**Table of density of states near the Fermi level and Fermi velocity for elemental crystals**

The table lists density of states near the Fermi level and Fermi velocity for 9 elemental crystals. All values were calculated with PBEsol in Elk. The crystal structures had been relaxed beforehand with r2SCAN.

```
crystal        DOS within 0.2 eV of the Fermi level (states/eV per atom)  mean Fermi velocity (×10⁵ m/s)
Ag (fcc)                                                           0.270                           14.01
Si (I4_1/amd)                                                      0.361                           12.60
As (Pm-3m)                                                         0.407                           16.54
Sn (Pm-3m)                                                         0.577                           13.24
Sn (bcc)                                                           0.590                           14.54
Hf (fcc)                                                           1.482                            4.56
Y (fcc)                                                            1.662                            3.28
Ca (bcc)                                                           1.704                            3.28
Sc (hcp)                                                           2.035                            2.28
```

At 16.54 ×10⁵ m/s, As has the highest Fermi velocity in the table. At the other end stands Sc, with 2.28 ×10⁵ m/s. A higher density of states near the Fermi level mostly goes with a lower Fermi velocity. This is a tendency, not a strict rule. The tendency fails for Sn (bcc) and Si. The density of states near the Fermi level is 0.590 states/eV per atom for Sn (bcc) and 0.361 states/eV per atom for Si. The Fermi velocity is 14.54 ×10⁵ m/s for Sn (bcc) and 12.60 ×10⁵ m/s for Si, so that of Sn (bcc) is higher.